Crystals of space group P-3m1: formation energy, net spin moment per atom and volume per atom

Calculations with PBE+U, performed in VASP, yield the formation energy, net spin moment per atom and volume per atom of the 10 crystals of space group P-3m1 listed below. No calculation enters the mean atomic mass, which is given by the formula of each crystal.

| crystal | formation energy (eV/atom) | net moment per atom (μB) | mean atomic mass (u) | volume per atom (Å³) |
|---|---|---|---|---|
| Rb2Fe2Bi2O7 | -1.72 | 0.000 | 62.51 | 21.42 |
| RbVRe2O8 | -2.18 | 0.167 | 53.07 | 19.17 |
| CrTlW2O8 | -2.05 | 0.250 | 62.67 | 18.52 |
| KFeW2O8 | -2.08 | 0.000 | 49.22 | 17.80 |
| K3GdV2O8 | -2.71 | 0.500 | 36.03 | 17.55 |
| Cr2FeBiO8 | -1.62 | 0.417 | 41.40 | 14.74 |
| Ba3Ta2MnO9 | -3.31 | 0.333 | 64.85 | 14.40 |
| Sr3MgV2O9 | -2.95 | 0.000 | 35.54 | 12.05 |
| Sr3V2CoO9 | -2.71 | 0.200 | 37.84 | 12.03 |
| Na2NiO2F | -1.85 | 0.167 | 25.94 | 10.97 |

Within this table, the volume per atom and the net spin moment per atom show no clear relation. The volume per atom hardly distinguishes KFeW2O8 from K3GdV2O8 (17.80 Å³ against 17.55 Å³). The net spin moment per atom, however, is 0.000 μB for KFeW2O8 and 0.500 μB for K3GdV2O8.